## Surface energy and mean nearest-neighbour distance of films with (100) faces

Let us work through a set of 15 films with (100) faces. Their surface energy and mean nearest-neighbour distance were calculated with UPET 0.3.1 at the PET-OMat-S level and are listed below.

```
crystal          crystal structure    film  surface energy (J/m²)  mean nearest-neighbour distance (Å)
NbMnO4(100)                  I-4m2   3.9 Å                    0.3                               1.8825
TiFeB2(100)                 Pmn2_1   7.5 Å                    3.0                               1.9862
HfNbO4(100)                   Pmmn   5.4 Å                    1.3                               2.0735
HfTiN(100)                    Cmmm  10.4 Å                    1.9                               2.1273
Al2CoNi(100)                  P2_1   4.6 Å                    1.8                               2.3134
YNiSi3(100)                   Cmmm   3.9 Å                    1.4                               2.4051
FeCo4(100)                    C2/m  10.7 Å                    2.5                               2.4358
CaPd2P2(100)                I4/mmm   8.2 Å                    0.8                               2.4521
Ga5SbAs2P2(100)              I-4m2   6.0 Å                    0.6                               2.4530
TiMoSi2(100)                Pmn2_1   5.9 Å                    1.8                               2.4566
GdNiSi(100)                 P4/nmm   6.0 Å                    1.2                               2.4874
CeIr2Si2(100)               I4/mmm   6.1 Å                    1.8                               2.5331
HfTiCu2Ge2(100)               I4mm   7.4 Å                    1.9                               2.5708
Cu3Sn(100)                    Pmmn   8.5 Å                    1.0                               2.6260
TaW5(100)                     P2/m  10.9 Å                    3.6                               2.6529
```

If we sort by surface energy, TaW5(100) comes out on top with 3.6 J/m² and NbMnO4(100) ends up last with 0.3 J/m². If we sort the crystals by mean nearest-neighbour distance, the surface energy values come out in no recognisable order. Cu3Sn(100) and TaW5(100) have almost equal mean nearest-neighbour distance, 2.6260 Å and 2.6529 Å. Their surface energy, however, is quite different, 1.0 J/m² for Cu3Sn(100) and 3.6 J/m² for TaW5(100).